Below are 11 elemental crystals. For each, the mean nearest-neighbour distance, bulk modulus, Poisson's ratio and Young's modulus were calculated. The calculations used EAM in LAMMPS.

| crystal | structure | mean nearest-neighbour distance (Å) | bulk modulus (GPa) | Poisson's ratio | Young's modulus (GPa) |
|---|---|---|---|---|---|
| Ru | hcp | 2.652 | 459.35 | 0.316 | 506.53 |
| W | bcc | 2.741 | 308.08 | 0.280 | 405.91 |
| Ta | bcc | 2.860 | 192.43 | 0.342 | 182.95 |
| Co | fcc | 2.509 | 176.12 | 0.347 | 161.44 |
| Au | P6_3/mmc | 2.880 | 166.31 | 0.420 | 79.49 |
| Au | hcp | 2.876 | 166.06 | 0.419 | 80.80 |
| Au | I4/mmm | 2.814 | 156.12 | 0.432 | 63.46 |
| Ti | P6/mmm | 2.725 | 106.84 | 0.363 | 87.98 |
| Zr | hcp | 3.188 | 97.09 | 0.356 | 83.63 |
| Mg | P6_3/mmc | 3.178 | 37.35 | 0.287 | 47.80 |
| Mg | C2/m | 3.177 | 37.18 | 0.285 | 47.87 |

No clear trend links the Poisson's ratio to the Young's modulus in these crystals. The Poisson's ratio is highest for Au (I4/mmm) and lowest for W. The values are 0.432 and 0.280.